Listed here are 13 crystals that contain tantalum with their formation energy, density and minimum direct gap, all calculated at the PBE level using Quantum ESPRESSO 7.5. PBE typically overestimates volumes slightly, and the densities are correspondingly a little too low.

```
crystal    structure  formation energy (eV/atom)  density (g/cm³)  minimum direct gap (eV)
Sr2TaGaO6       C2/m                       -2.74              6.9                    4.165
LaScTa2O8         P2                       -3.17              7.1                    4.069
Sr2TaAlO6      Fm-3m                       -3.06              6.6                    3.663
RbTaO3          Amm2                       -2.56              7.6                    3.257
LaTaPb2O6        R-3                       -2.31              8.7                    2.858
NaLiTa2O6       Cmmm                       -2.63              6.8                    2.842
TaInO4          Cmmm                       -2.31              7.8                    2.471
Li2TaNbO6       Pmm2                       -2.58              5.0                    2.075
TaTlPb2O6      Fm-3m                       -1.51             10.0                    2.061
Na2TaNbO6      Fm-3m                       -2.56              5.5                    1.946
ZrTa2HgO8         Cm                       -2.46              7.8                    1.710
TaAsO4          Cmmm                       -1.93              7.1                    1.302
TaCuN2          R-3m                       -0.55              9.0                    0.808
```

Of these crystals, TaTlPb2O6 has the highest density, at 10.0 g/cm³, whilst Li2TaNbO6 has the lowest density, at 5.0 g/cm³. On the whole, the formation energy is higher where the density is higher. The tendency does not hold for LaScTa2O8 against Na2TaNbO6: the density is higher for LaScTa2O8 (7.1 g/cm³ against 5.5 g/cm³), whereas its formation energy is lower (-3.17 eV/atom against -2.56 eV/atom). Likewise, ZrTa2HgO8 has a higher density than TaAsO4 (7.8 g/cm³ and 7.1 g/cm³ respectively), although the formation energy of ZrTa2HgO8, -2.46 eV/atom, is lower than that of TaAsO4, -1.93 eV/atom.